This update covers 18 crystals of space group P4/mmm that contain fluorine, with the band gap, lattice parameter a, density and electronic permittivity of each calculated with PBE in VASP 6.6.1.

| crystal | band gap (eV) | a (Å) | density (g/cm³) | electronic relative permittivity |
|---|---|---|---|---|
| K2ClF | 4.96 | 4.257 | 2.020 | 2.11 |
| Li2ClF | 6.62 | 3.374 | 2.149 | 2.54 |
| CaMgF4 | 6.14 | 3.704 | 3.196 | 2.21 |
| CsKF2 | 4.97 | 4.135 | 3.502 | 2.14 |
| CsNaF2 | 3.95 | 4.032 | 3.511 | 2.12 |
| GaHF2 | 1.10 | 3.903 | 3.531 | 2.92 |
| SrCaF4 | 6.77 | 4.018 | 3.676 | 2.24 |
| SrMgF4 | 5.63 | 3.808 | 3.848 | 2.22 |
| CaZnF4 | 4.11 | 3.739 | 4.042 | 2.53 |
| BaCaF4 | 6.25 | 4.126 | 4.121 | 2.32 |
| BaMgF4 | 5.09 | 3.892 | 4.384 | 2.34 |
| CaCdF4 | 4.05 | 3.893 | 4.546 | 2.51 |
| SrCdF4 | 3.90 | 4.010 | 5.005 | 2.50 |
| BaCdF4 | 3.80 | 4.112 | 5.354 | 2.59 |
| CaPbF4 | 4.50 | 4.049 | 5.612 | 2.80 |
| Ag2ClF | 0.34 | 3.840 | 5.937 | 4.63 |
| Cs2HgPbF6 | 0.56 | 4.825 | 5.939 | 3.08 |
| CdPbF4 | 2.93 | 4.027 | 6.958 | 3.16 |

On the whole, the density follows the electronic permittivity upward, although some crystals may not fit the trend. A case that breaks the pattern is Li2ClF next to SrMgF4. Its electronic permittivity is higher, 2.54 compared with 2.22, and still its density is lower, 2.149 g/cm³ compared with 3.848 g/cm³. With an electronic permittivity of 2.54 for Li2ClF and 2.50 for SrCdF4, the two are close, yet the density is 2.149 g/cm³ for Li2ClF and 5.005 g/cm³ for SrCdF4.